**Calculated maximum atomic spin moment, change in volume per atom and density of states near the Fermi level for vanadium-doped crystals**

The table below lists the maximum atomic spin moment, change in volume per atom and density of states near the Fermi level of 10 vanadium-doped crystals, all calculated with PBE+D3(BJ) in VASP.

```
crystal	crystal structure	defect	max. spin moment of an atom (μB)	change in volume (%)	DOS within 0.4 eV of the Fermi level (states/eV per atom)
ZrMoS4	P-6m2	V-doped, cell of 24 atoms	0.826	-3.3	0.248
WSnSe4	P-6m2	V-doped, cell of 24 atoms	0.487	-2.3	0.316
ZrMoTeS3	P3m1	V-doped, cell of 24 atoms	1.554	-2.0	0.379
TaWS4	P-6m2	V-doped, cell of 24 atoms	0.828	-1.5	0.316
TaWSe3S	P3m1	V-doped, cell of 24 atoms	1.034	-1.1	0.325
TaSe2	P6_3/mmc	V-doped, cell of 24 atoms	1.174	-1.0	0.599
TiSnTe4	P3m1	V-doped, cell of 24 atoms	1.716	-0.7	0.627
TaNbTe2Se2	P-6m2	V-doped, cell of 24 atoms	1.268	-0.7	0.705
ZrTiTe4	P2/m	V-doped, cell of 24 atoms	1.563	-0.6	0.475
PtSeS	P-3m1	V-doped, cell of 24 atoms	1.528	0.5	0.266
```

The change in volume per atom is largest for V-doped PtSeS and smallest for V-doped ZrMoS4, at 0.5 % and -3.3 % respectively. On the whole, crystals with a larger maximum atomic spin moment also have a larger change in volume per atom, though the trend is not strict. This does not hold for V-doped ZrMoTeS3 and V-doped TaSe2. The maximum atomic spin moment of V-doped ZrMoTeS3 is larger (1.554 μB against 1.174 μB), but its change in volume per atom of -2.0 % is smaller than the -1.0 % of V-doped TaSe2. The same happens with V-doped TiSnTe4 and V-doped PtSeS: V-doped TiSnTe4 has the larger maximum atomic spin moment (1.716 μB vs 1.528 μB), while its change in volume per atom (-0.7 %) is smaller than that of V-doped PtSeS (0.5 %). Averaged over the 3 entries that contain zirconium, the change in volume per atom comes to -2.0 %, against -1.0 % for the remaining crystals. V-doped ZrMoS4 and V-doped TaWS4 have almost the same maximum atomic spin moment (0.826 μB and 0.828 μB), but their change in volume per atom differs clearly: -3.3 % against -1.5 %.